Below are 8 films with (010) faces with their density of states near the Fermi level and surface energy. All values come from LDA calculations run in CP2K 2026.2.

```
crystal         crystal structure    film  DOS within 0.2 eV of the Fermi level (states/eV per atom)  surface energy (J/m²)
Si2Ge2SnC(010)               Imm2   7.7 Å                                                       0.40                   1.22
ZrTe(010)                    Pnma   9.3 Å                                                       0.72                   1.23
Al3Ni(010)                   C2/m   6.9 Å                                                       0.46                   1.38
TiSi(010)                    Cmmm  12.3 Å                                                       0.66                   1.49
Ni2SiGe(010)               P2_1/m  10.1 Å                                                       0.37                   2.09
VCrAs2(010)                Pmc2_1  12.3 Å                                                       0.70                   2.63
ZrTiSi2(010)               Pmc2_1  10.2 Å                                                       0.69                   2.67
Mo2C(010)                    Pbcn  12.1 Å                                                       0.63                   3.59
```

The density of states near the Fermi level varies without a clear pattern when the crystals are ordered by surface energy. The surface energy hardly separates Si2Ge2SnC(010) (1.22 J/m²) from ZrTe(010) (1.23 J/m²). The density of states near the Fermi level does, at 0.40 states/eV per atom against 0.72 states/eV per atom. Mo2C(010) has the highest surface energy, at 3.59 J/m². Si2Ge2SnC(010) has the lowest, at 1.22 J/m².